Calculation setup: PET-OMAD-S, code UPET 0.3.1. The table gives formation energy and shear modulus for 8 crystals of four elements.

```
crystal              formation energy (eV/atom)  shear modulus (GPa)
Ge4SnPb5C2 (C2)                           0.728                 19.1
CaHfCd2Sn4 (P4/mmm)                      −0.301                 23.1
GeSnSeS3 (C2/m)                          −0.320                 29.3
TiPd3Si3Ge (Pm)                          −0.534                 47.9
AlGa3P2N2 (P3m1)                         −0.332                 52.7
AlGa3B2P6 (Cm)                           −0.282                 58.2
Y2Sc2GaN5 (R3m)                          −1.557                 92.8
TaNb2CN2 (Pm)                            −0.965                153.3
```

Sorting by shear modulus roughly reverses the order by formation energy, with a higher shear modulus usually meaning a lower formation energy. Compare AlGa3B2P6 with GeSnSeS3: shear modulus 58.2 GPa against 29.3 GPa, so AlGa3B2P6 has the higher shear modulus. Its formation energy, −0.282 eV/atom, is still higher than the −0.320 eV/atom of GeSnSeS3.